### Volume per atom and density across crystals of space group I4/mmm

The table lists the volume per atom and density of 7 crystals of space group I4/mmm, all calculated with r2SCAN in the unnamed code.

```json
[
  {"crystal": "Sr5CaNb2O8", "volume per atom (Å³)": 14.8, "density (g/cm³)": 5.6},
  {"crystal": "Li2In5Ag", "volume per atom (Å³)": 21.4, "density (g/cm³)": 6.8},
  {"crystal": "FePd4Pt3", "volume per atom (Å³)": 14.8, "density (g/cm³)": 14.9},
  {"crystal": "Cu2Ir", "volume per atom (Å³)": 12.5, "density (g/cm³)": 14.1},
  {"crystal": "Nb8Ru", "volume per atom (Å³)": 17.4, "density (g/cm³)": 9.0},
  {"crystal": "Ti6TaCu4Mo", "volume per atom (Å³)": 15.1, "density (g/cm³)": 7.5},
  {"crystal": "TiNb2CN2", "volume per atom (Å³)": 10.6, "density (g/cm³)": 7.1}
]
```

Sorting the crystals by density gives no recognizable pattern in the volume per atom. Density follows directly from two quantities: mean atomic mass and volume per atom. Their ratio, in u per Å³, times 1.6605 is the density in g/cm³. Li2In5Ag reaches the largest volume per atom in the table (21.4 Å³), while TiNb2CN2 has the smallest (10.6 Å³).